This table collects the volume per atom and minimum direct gap of 13 crystals that contain tellurium. Each value was calculated in CP2K with LDA.

\begin{tabular}{lrrr}
\hline
crystal & structure & volume per atom (Å³) & minimum direct gap (eV) \\
\hline
Mo2TeSe3 & P3m1 & 20.9 & 1.1 \\
TeSe5 & C2 & 24.6 & 0.3 \\
ScSb3Te2Se4 & R3m & 26.8 & 0.5 \\
Bi2Sb2Te2Se3S & Pm & 27.8 & 0.4 \\
Mg4Te2SeS & P-42m & 28.3 & 1.8 \\
MgTe & P6\_422 & 29.3 & 1.5 \\
Cd4Te2SeS & P-42m & 29.6 & 0.4 \\
Mg6CdTe4Se3 & R3m & 30.0 & 1.1 \\
ZnCd3Te4 & P-43m & 31.9 & 0.8 \\
Hg2Pb2Te3Se & Pm & 31.9 & 0.3 \\
ScInTe3 & P3m1 & 32.8 & 0.5 \\
Cs2HgSnTe4 & I-42m & 36.7 & 1.0 \\
Hg3Pb2Te5 & I-4m2 & 37.7 & 0.6 \\
\hline
\end{tabular}

Although the volume per atom of Cd4Te2SeS (29.6 Å³) is close to that of Mg6CdTe4Se3 (30.0 Å³), their minimum direct gap differs clearly: 0.4 eV against 1.1 eV. No clear trend connects the volume per atom with the minimum direct gap among these crystals.